# Calculated change in volume per atom and distance to the site's neighbours of platinum-doped crystals

11 platinum-doped crystals listed. Their change in volume per atom and distance to the site's neighbours were calculated with PET-OMat-S, run in UPET.

| crystal | crystal structure | defect | change in volume (%) | mean distance to neighbours (Å) |
|---|---|---|---|---|
| Co4Si3Ge | R3 | Pt-doped, cell of 32 atoms | 2.054 | 2.64 |
| Fe2Ni | I4/mmm | Pt-doped, −2% biaxial strain in the (001) plane, cell of 27 atoms | 0.701 | 2.56 |
| ThPd | Pnma | Pt-doped, cell of 32 atoms | 0.012 | 3.06 |
| RbLiSe | P4/nmm | Pt-doped, cell of 24 atoms | -0.049 | 2.71 |
| Cu8Ag3AuSn4 | Cm | Pt-doped, cell of 32 atoms | -0.812 | 2.81 |
| ZrIr2MoSi2 | Pmn2_1 | Pt-doped, cell of 24 atoms | 0.248 | 2.49 |
| LaNi2P2 | I4/mmm | Pt-doped, cell of 25 atoms | 1.734 | 2.43 |
| CoNiSi3Ge | R3m | Pt-doped, cell of 24 atoms | 2.733 | 2.49 |
| PbTe | rock salt | Pt-doped, cell of 32 atoms | -3.020 | 2.87 |
| MoP | WC type | Pt-doped, cell of 36 atoms | 0.706 | 2.52 |
| Ir | hcp | Pt-doped, cell of 36 atoms | 0.237 | 2.77 |

For change in volume per atom, Pt-doped CoNiSi3Ge is at the top with 2.733 % and Pt-doped PbTe at the bottom with -3.020 %. As distance to the site's neighbours goes up, change in volume per atom mostly goes down. A few rows do not fit. Compare Pt-doped Co4Si3Ge and Pt-doped ZrIr2MoSi2. Pt-doped Co4Si3Ge has the larger distance to the site's neighbours, 2.64 Å against 2.49 Å. But its change in volume per atom is larger, 2.054 % against 0.248 %.